## Table of maximum atomic spin moment, work function and mean nearest-neighbour distance for films that contain chromium

The table lists the maximum atomic spin moment, work function and mean nearest-neighbour distance of 16 films that contain chromium, all calculated with PBEsol in Quantum ESPRESSO 7.5.

```
crystal           crystal structure                     film  max. spin moment of an atom (μB)  work function (eV)  mean nearest-neighbour distance (Å)
Cr3Te2S(10-10)                    –   10 Å, S at the surface                             3.477               4.578                               2.6701
CrMoSi2(001)                   P2_1                   14.1 Å                             1.397               4.217                               2.3917
CrO2(100)                  P4_2/mnm                    6.6 Å                             1.843               5.998                               1.8204
Cr6Co(111)                        –  11 Å, Co at the surface                             1.230               4.584                               2.3474
CrFe2(001)                     Fmmm                   11.8 Å                             2.097               4.877                               2.3927
Cr3Te2Se(10-10)                   –  10 Å, Se at the surface                             3.510               4.608                               2.7101
YCrO4(001)                   I4_1/a                   11.1 Å                             0.883               4.844                               1.7980
Cr3S4(001)                     C2/m                   10.4 Å                             2.663               5.026                               2.2738
TaCrC2(10-10)                  R-3m                    4.4 Å                             1.254               4.236                               1.9726
CrN(110)                  rock salt                    4.3 Å                             1.850               4.647                               1.9820
CrFeNiCu(110)                  P4mm                    6.9 Å                             2.842               4.620                               2.3712
ZrCrN2(110)                  P4/mmm                    6.6 Å                             2.523               3.026                               2.1293
CrPdSiSb(10-10)                   –   7 Å, Si at the surface                             2.928               4.497                               2.5154
KCrS2(11-20)                   R-3m                    5.4 Å                             2.632               3.166                               2.4687
CrPtTe2(11-20)                P-3m1                    4.2 Å                             2.829               4.487                               2.6494
CrMo3C2N2(11-20)              P-3m1                    4.2 Å                             0.424               4.171                               2.0101
```

The mean nearest-neighbour distance and the maximum atomic spin moment mostly go up together in this table. Compare CrMoSi2(001) and ZrCrN2(110). The mean nearest-neighbour distance of CrMoSi2(001) is larger, 2.3917 Å against 2.1293 Å, but its maximum atomic spin moment is smaller: 1.397 μB against 2.523 μB. Of all entries, Cr3Te2Se(10-10) shows the largest maximum atomic spin moment (3.510 μB), while CrMo3C2N2(11-20) shows the smallest maximum atomic spin moment (0.424 μB).